# Calculated work function, mean nearest-neighbour distance and density of states near the Fermi level of films that contain cobalt

The work function, mean nearest-neighbour distance and density of states near the Fermi level reported here for 11 films that contain cobalt are calculated values. I obtained them with r2SCAN, as implemented in the unnamed plane-wave code, and list them in the table.

```
crystal             crystal structure                     film  work function (eV)  mean nearest-neighbour distance (Å)  DOS within 0.2 eV of the Fermi level (states/eV per atom)
CoNiSi2(010)                        –  12 Å, Co at the surface                4.18                                 2.23                                                      0.431
Co2Ir7Ru5Si14(110)                  –  15 Å, Co at the surface                4.91                                 2.44                                                      0.452
Al2CoNi(001)                     P2_1                    9.1 Å                4.45                                 2.36                                                      0.568
Hf3CoPd2Ge3(010)                 Amm2                   11.8 Å                3.65                                 2.57                                                      0.459
Al2Co(001)                     I4/mmm                    4.1 Å                3.82                                 2.49                                                      1.235
ZrHfCo4Si4(010)                  C2/m                    3.7 Å                4.71                                 2.30                                                      0.763
FeCo(100)                           –   8 Å, Fe at the surface                3.77                                 2.39                                                      0.512
Zr3Co2PtB3C3(100)                   –  10 Å, Pt at the surface                4.55                                 1.82                                                      0.341
CoRe3(10-10)                        –   9 Å, Re at the surface                4.72                                 2.59                                                      0.837
AlCoAg(110)                      I4mm                    6.1 Å                4.67                                 2.45                                                      0.660
CoRe2Mo(10-10)                      –   9 Å, Mo at the surface                4.16                                 2.60                                                      1.164
```

As a rule, though not without exception, a crystal with a larger mean nearest-neighbour distance also has a higher density of states near the Fermi level here. I find a departure from this tendency in Hf3CoPd2Ge3(010) and ZrHfCo4Si4(010). The mean nearest-neighbour distance is 2.57 Å for Hf3CoPd2Ge3(010) and 2.30 Å for ZrHfCo4Si4(010), so it is larger for Hf3CoPd2Ge3(010), yet the density of states near the Fermi level of Hf3CoPd2Ge3(010), 0.459 states/eV per atom, is lower than the 0.763 states/eV per atom of ZrHfCo4Si4(010). Of the crystals in the table, Al2Co(001) has the highest density of states near the Fermi level, 1.235 states/eV per atom, and Zr3Co2PtB3C3(100) has the lowest, 0.341 states/eV per atom.